### Computed net spin moment per atom and lattice parameter a for crystals of space group Im-3 that contain antimony

For 12 crystals of space group Im-3 that contain antimony, we calculated net spin moment per atom and lattice parameter a with PBE in VASP 6.6.1. The results are in the table.

| crystal | net moment per atom (μB) | a (Å) |
|---|---|---|
| BaMn4Sb12 | 0.353 | 9.39 |
| LaCo4Sb12 | 0.000 | 9.21 |
| NaCo4Sb12 | 0.000 | 9.17 |
| BaFe4Sb12 | 0.113 | 9.25 |
| NaFe4Sb12 | 0.175 | 9.20 |
| KFe4Sb12 | 0.174 | 9.23 |
| CaV4Sb12 | 0.547 | 9.63 |
| LaFe4Sb12 | 0.057 | 9.18 |
| Co4SnSb12 | 0.000 | 9.19 |
| SrFe4Sb12 | 0.116 | 9.22 |
| CaFe4Sb12 | 0.116 | 9.20 |
| KCr4Sb12 | 0.645 | 9.58 |

For the 3 crystals that contain cobalt, the net spin moment per atom averages 0.000 μB. The remaining crystals average 0.255 μB. In most cases, the crystal with the larger lattice parameter a also has the larger net spin moment per atom. Compare BaFe4Sb12 and NaFe4Sb12. BaFe4Sb12 has a larger lattice parameter a (9.25 Å, against 9.20 Å for NaFe4Sb12), but a smaller net spin moment per atom (0.113 μB, against 0.175 μB).